# Computed minimum optical phonon frequency, Fermi velocity and maximum zone-centre phonon frequency without LO shift for a set of crystals of three elements

For 11 crystals of three elements, the minimum optical phonon frequency, Fermi velocity and maximum zone-centre phonon frequency without LO shift were calculated with LDA using SIESTA 5.4.2. The results are given in the table below.

```
crystal                min. optical phonon at Γ (cm⁻¹)  mean Fermi velocity (×10⁵ m/s)  max. phonon at Γ, no LO shift (cm⁻¹)
MnPtSb (half-Heusler)                            175.2                            8.08                                 182.4
InIrBi (half-Heusler)                            124.8                            7.00                                 136.2
TaAl2Cu (P4/mmm)                                 141.1                            6.62                                 386.3
AlMoN2 (P-3m1)                                   238.7                            6.61                                 740.1
Zn2BiBr (P3m1)                                    22.0                            4.53                                 201.8
CaSiGe (R3m)                                     157.9                            4.32                                 334.2
TiTaRu2 (Heusler)                                173.0                            3.62                                 228.6
NbPtRu2 (Heusler)                                126.0                            3.34                                 153.5
ScHfCu2 (P4/mmm)                                 117.8                            2.75                                 235.0
FeCoTe2 (P-4m2)                                   83.9                            2.59                                 309.4
TiFe2Sn (Heusler)                                240.1                            1.94                                 277.4
```

Among these crystals, the Fermi velocity reached its maximum of 8.08 ×10⁵ m/s for MnPtSb and its minimum of 1.94 ×10⁵ m/s for TiFe2Sn. The data gave no indication that the maximum zone-centre phonon frequency without LO shift and the Fermi velocity were related.